We report the maximum gap near the Fermi level and maximum shift of a host atom of 10 point defects in crystals that contain germanium. Each value was calculated with PBE, as implemented in Quantum ESPRESSO 7.5.

| crystal | crystal structure | defect | max. gap near the Fermi level (eV) | max. shift of a host atom (Å) |
|---|---|---|---|---|
| ZnGeO3 | R-3 | Ge interstitial, cell of 41 atoms | 1.096 | 0.621 |
| Si3GeO8 | Cmmm | Ge-on-Si antisite (site 1 of 2), cell of 24 atoms | 3.458 | 0.086 |
| Si3GeSn2N8 | Pm | Si vacancy (site 2 of 3), cell of 27 atoms | 0.867 | 0.284 |
| Si14GeSn | P-42m | Ge-on-Si antisite (site 3 of 5), cell of 32 atoms | 0.337 | 0.040 |
| Si2GeN4 | Pm | Ge vacancy (site 2 of 2), cell of 27 atoms | 2.845 | 0.187 |
| SiGe3O8 | P2 | F interstitial, cell of 25 atoms | 0.915 | 0.582 |
| GeO2 | P4_2/mnm | F interstitial, cell of 25 atoms | 1.232 | 0.774 |
| Si5Ge7N16 | P1 | Ge vacancy (site 6 of 7), cell of 27 atoms | 2.481 | 0.808 |
| Mg2TiGeO6 | R3 | F interstitial, cell of 41 atoms | 3.043 | 0.279 |
| Si3Ge3N8 | P-6 | H interstitial, cell of 29 atoms | 2.833 | 0.216 |

The largest maximum gap near the Fermi level in the set belongs to the Ge-on-Si antisite in Si3GeO8, at 3.458 eV, while the Ge-on-Si antisite in Si14GeSn has the smallest maximum gap near the Fermi level, at 0.337 eV. Ordering the crystals by maximum gap near the Fermi level does not produce a recognizable trend in the maximum shift of a host atom.